For 16 crystals that contain magnesium, the band gap, effective hole mass and volume per atom were calculated with PBE using VASP. The results are tabulated below.

| crystal | structure | band gap (eV) | hole mass (mₑ) | volume per atom (Å³) |
|---|---|---|---|---|
| MgNb2O6 | P-42_1m | 2.5 | 2.33 | 11.8 |
| SrMgF4 | Pmn2_1 | 6.1 | 2.32 | 13.0 |
| Ba3MgZn2B3O9F3 | R3 | 3.8 | 2.15 | 14.1 |
| MgSnBi2O6 | Cm | 2.6 | 1.59 | 14.4 |
| MgNiO2 | P3m1 | 0.7 | 1.57 | 9.5 |
| Mg5CdO6 | P2/m | 2.7 | 1.12 | 10.3 |
| SrMg2SnH8 | P-3m1 | 1.2 | 0.69 | 16.6 |
| Mg2Cd4SeS5 | P3m1 | 1.5 | 0.49 | 25.7 |
| Mg3Zn3SeS5 | P3m1 | 1.7 | 0.45 | 22.2 |
| MgZn3SeS3 | Pm | 1.9 | 0.41 | 21.8 |
| MgCd3Se2S2 | Cmm2 | 1.2 | 0.36 | 27.1 |
| Mg2PbSe2S | P-3m1 | 1.1 | 0.35 | 22.7 |
| Mg2ZnCdTe4 | R3m | 1.1 | 0.28 | 33.6 |
| MgZn4Te4Se | Imm2 | 1.2 | 0.23 | 29.2 |
| Mg2Cd3HgTe6 | Cm | 0.8 | 0.21 | 35.7 |
| Mg3HgTe4 | R3m | 0.7 | 0.20 | 35.0 |

- Crystals with a larger volume per atom mostly had a smaller effective hole mass.
- One case ran the other way: SrMgF4, with the larger volume per atom (13.0 Å³ against 9.5 Å³ for MgNiO2), had an effective hole mass of 2.32 mₑ, larger than the 1.57 mₑ of MgNiO2.
- The comparison of Ba3MgZn2B3O9F3 with Mg5CdO6 likewise gave an exception. With 14.1 Å³, Ba3MgZn2B3O9F3 had the larger volume per atom (10.3 Å³ for Mg5CdO6), but its effective hole mass (2.15 mₑ) was larger than that of Mg5CdO6 (1.12 mₑ).
- For the 5 crystals that contain oxygen, the mean effective hole mass came to 1.75 mₑ. For the remaining crystals it came to 0.54 mₑ.
- The effective hole mass was largest for MgNb2O6 (2.33 mₑ) and smallest for Mg3HgTe4 (0.20 mₑ).